Change in volume per atom and distance to the site's neighbours of point defects in crystals that contain silicon

For 7 point defects in crystals that contain silicon, the table gives the change in volume per atom and distance to the site's neighbours that PBE calculations in VASP yield.

```
crystal     crystal structure                                                               defect  change in volume (%)  mean distance to neighbours (Å)
TiSi2                    Fddd                                           Mn-doped, cell of 36 atoms                  -1.7                            2.628
ZrNb3Si2C6               P3m1                                            N-doped, cell of 36 atoms                  -0.5                            2.011
Si3Sn                   P-4m2                                           In-doped, cell of 32 atoms                  -0.1                            2.572
HfCo2Si2               I4/mmm  Sc-doped, −1.5% biaxial strain in the (001) plane, cell of 25 atoms                   0.1                            2.952
Si3Ge5Sn2                 R3m                                           Ga-doped, cell of 30 atoms                   0.2                            2.508
SrCa2MgSi2             P2_1/c                                           La-doped, cell of 24 atoms                   0.6                            3.332
Mg2SiO4                spinel                                           Sn-doped, cell of 56 atoms                   2.6                            1.973
```

The data give no clear link between the distance to the site's neighbours and the change in volume per atom. The distance to the site's neighbours ranges from 1.973 Å for Sn-doped Mg2SiO4 to 3.332 Å for La-doped SrCa2MgSi2.